This table holds effective hole mass and band gap of 6 crystals of space group P4/mmm. None of it is measured. I calculated everything with LDA (VWN) in FLEUR. Before computing the values, I relaxed the structures with PBEsol.

| crystal | hole mass (mₑ) | band gap (eV) |
|---|---|---|
| BaHfAl2O6 | 2.172 | 2.04 |
| Sc2BiBrO4 | 1.298 | 2.18 |
| Ba2ZrPbO6 | 0.867 | 0.55 |
| Sc2BiIO4 | 0.851 | 1.97 |
| SrLi4Se2I2 | 0.648 | 1.92 |
| YAlN2 | 0.230 | 0.50 |

The effective hole mass and the band gap tend to rise together in this table. Compare BaHfAl2O6 and Sc2BiBrO4. The effective hole mass of BaHfAl2O6 is larger (2.172 mₑ against 1.298 mₑ), but its band gap, 2.04 eV, is smaller than that of Sc2BiBrO4, 2.18 eV. Ba2ZrPbO6 and Sc2BiIO4 have nearly the same effective hole mass, 0.867 mₑ and 0.851 mₑ, but clearly different band gaps: 0.55 eV and 1.97 eV.

Calculations of this kind do not show whether all of these crystals can be made. Some exist only on paper.